## Films that contain carbon: work function and density of states near the Fermi level

For 8 films that contain carbon I calculated the work function and density of states near the Fermi level with LDA, using VASP 6.6.1, and collected the results below. Before these calculations, the structures had been relaxed with r2SCAN.

```
crystal        crystal structure    film  work function (eV)  DOS within 0.2 eV of the Fermi level (states/eV per atom)
Ti3CN2(001)               I4/mmm   6.4 Å                3.39                                                       0.33
NbVC(11-20)                 P3m1   4.5 Å                3.81                                                       0.91
TiMoC2(11-20)               R-3m   4.5 Å                4.53                                                       0.44
TaNb2CN2(110)               I4mm   8.8 Å                3.79                                                       0.41
PaC2(001)                 I4/mmm  12.2 Å                4.81                                                       0.96
LiMoC2(11-20)               R-3m   7.7 Å                5.05                                                       0.30
LiC6(10-10)               P6/mmm  11.2 Å                5.73                                                       0.28
HfTi2CN2(010)               Imm2   6.5 Å                3.41                                                       0.36
```

PaC2(001) has the highest density of states near the Fermi level in the table at 0.96 states/eV per atom, and LiC6(10-10) the lowest at 0.28 states/eV per atom. Density of states near the Fermi level and work function show no clear connection in this set of crystals. With work function values of 3.81 eV and 3.79 eV, NbVC(11-20) and TaNb2CN2(110) are almost level. Their density of states near the Fermi level is not, at 0.91 states/eV per atom for NbVC(11-20) and 0.41 states/eV per atom for TaNb2CN2(110).